**A table of crystals that contain germanium and their mean nearest-neighbour distance and formation energy**

We calculated the mean nearest-neighbour distance and formation energy for 10 crystals that contain germanium with PBE in SIESTA 5.4.2, and the results are listed below. You do not need a calculation for the mean atomic mass: it comes straight from the formula.

```
crystal        structure  mean nearest-neighbour distance (Å)  mean atomic mass (u)  formation energy (eV/atom)
GeO2                C2/c                                 1.78                 34.88                      -1.377
Y3SiGeF             Pmm2                                 2.62                 64.41                      -1.266
ZrHfCo4Si2Ge2       Amm2                                 2.39                 70.69                      -0.571
PtGe                Pnma                                 2.54                133.86                      -0.416
Ni2Ir2SiGe3           Pm                                 2.41                 93.48                      -0.348
Fe4Si3Ge              R3                                 2.31                 47.53                      -0.322
SiGe3             P6_3mc                                 2.46                 61.49                       0.029
Si4Ge5Sn2C            Cm                                 2.35                 60.41                       0.264
Si6GeC3              R3m                                 1.99                 27.72                       0.332
Si6GePb3             R3m                                 2.51                 86.27                       0.360
```

Of all the crystals in the table, Y3SiGeF has the largest mean nearest-neighbour distance, 2.62 Å, and GeO2 has the smallest, 1.78 Å. There is a tendency here: a higher mean atomic mass usually goes along with a larger mean nearest-neighbour distance. The trend is not followed by Ni2Ir2SiGe3 and Y3SiGeF. The mean atomic mass of Ni2Ir2SiGe3 is higher (93.48 u, against 64.41 u for Y3SiGeF), while the mean nearest-neighbour distance of Ni2Ir2SiGe3, at 2.41 Å, is smaller than the 2.62 Å of Y3SiGeF.